### Minimum direct gaps of crystals of space group P4/mmm that contain oxygen

Calculations with PW91 in SIESTA supplied the minimum direct gaps shown for the 6 crystals of space group P4/mmm that contain oxygen in this table. Before these calculations, each structure was relaxed with r2SCAN. The mean atomic mass needs no calculation of this kind, since it is fixed by the formula of each crystal.

| crystal | minimum direct gap (eV) | mean atomic mass (u) |
|---|---|---|
| La2MgSiO6 | 3.3 | 43 |
| La2MgGeO6 | 3.0 | 47 |
| Ba2ZrTiO6 | 2.0 | 51 |
| Ba2HfTiO6 | 2.0 | 60 |
| Ba3ZrSn2O9 | 1.6 | 59 |
| BaSn2PbO6 | 1.6 | 68 |

On the whole, the mean atomic mass runs against the minimum direct gap. Where the minimum direct gap is larger, the mean atomic mass is usually lower. Not every pair follows it, however. For Ba2HfTiO6 the minimum direct gap is 2.0 eV and for Ba3ZrSn2O9 it is 1.6 eV, so Ba2HfTiO6 has the larger minimum direct gap, but its mean atomic mass of 60 u is higher than the 59 u found for Ba3ZrSn2O9.